# Computed density and band gap for crystals of space group P4/n

The table lists the density and band gap of 14 crystals of space group P4/n, calculated with PBEsol in VASP. The listed mean atomic mass derives from composition alone, not from the calculations.

| crystal | density (g/cm³) | band gap (eV) | mean atomic mass (u) |
|---|---|---|---|
| RbInH8N4 | 2.811 | 2.392 | 18.88 |
| MoSO6 | 3.772 | 1.327 | 28.00 |
| RbAlH8N4 | 2.216 | 3.238 | 12.61 |
| VPO5 | 3.354 | 1.981 | 23.13 |
| MoPO5 | 4.237 | 0.551 | 29.56 |
| Sr5Br8Cl2 | 4.257 | 4.474 | 76.55 |
| RbScH8N4 | 2.202 | 3.066 | 13.89 |
| CrPO5 | 3.209 | 1.090 | 23.28 |
| Fe2CoNi2 | 8.841 | 0.000 | 57.60 |
| LaScAlBiO6 | 7.264 | 2.564 | 51.58 |
| Pb5Br8Cl2 | 6.587 | 2.477 | 116.41 |
| Ba5Br8Cl2 | 4.513 | 4.256 | 93.12 |
| Ca5Br8Cl2 | 3.796 | 4.229 | 60.70 |
| RbGaH8N4 | 2.656 | 3.102 | 15.66 |

Values of band gap range from 0.000 eV for Fe2CoNi2 to 4.474 eV for Sr5Br8Cl2. Within these crystals, the band gap gives little guide to the mean atomic mass. Moving one element down its group does not change the band gap in a consistent direction (Ca5Br8Cl2 4.229 eV, Sr5Br8Cl2 4.474 eV, Ba5Br8Cl2 4.256 eV).

Band gaps calculated with PBEsol are usually smaller than measured ones.